The following table gives the calculated maximum lasting d-shell moment and maximum instantaneous d-shell moment of 14 crystals that contain silver. The calculations were carried out with PBEsol+DMFT in w2dynamics 1.1.5 on the bands of Quantum ESPRESSO 7.5. The crystal structures had been relaxed beforehand with PBEsol. The calculations assume a paramagnet at 600 K.

| crystal | max. lasting moment of a d shell (μB) | max. instantaneous moment of a d shell (μB) |
|---|---|---|
| Ni3Ag4Ir (R3m) | 0.50 | 1.03 |
| NiAg2GeSe4 (Pmn2_1) | 0.45 | 1.04 |
| AgRu (CsCl type) | 0.47 | 1.67 |
| Ti2NbCo4Ag (P2/m) | 0.43 | 1.75 |
| CoAg2GeSe4 (Pmn2_1) | 2.76 | 2.83 |
| GaFe2AgTe4 (Aem2) | 2.72 | 2.86 |
| GaFe2AgTe4 (C2) | 2.74 | 2.87 |
| VAg4 (C2/m) | 3.31 | 3.50 |
| FeAg2GeSe4 (Pmn2_1) | 3.80 | 3.85 |
| MnIn2AgS4 (I-42m) | 4.09 | 4.16 |
| MnIn2AgSeS3 (Cm) | 4.13 | 4.19 |
| MnIn2AgSe3S (Cm) | 4.16 | 4.22 |
| MnIn2AgSe4 (I-42m) | 4.19 | 4.25 |
| Mn2GaAgTe4 (I-42m) | 4.27 | 4.32 |

The largest maximum lasting d-shell moment in the table is found for Mn2GaAgTe4 (4.27 μB), and the smallest maximum lasting d-shell moment for Ti2NbCo4Ag (0.43 μB). The maximum lasting d-shell moment and the maximum instantaneous d-shell moment are broadly related in the same sense, a larger maximum lasting d-shell moment usually going with a larger maximum instantaneous d-shell moment. An exception is provided by Ni3Ag4Ir and Ti2NbCo4Ag. The maximum lasting d-shell moment is larger for Ni3Ag4Ir, at 0.50 μB compared with 0.43 μB, yet the maximum instantaneous d-shell moment of Ni3Ag4Ir is smaller, at 1.03 μB compared with 1.75 μB. The mean maximum lasting d-shell moment is 4.17 μB among the 5 crystals that contain manganese and 1.91 μB among the remaining ones.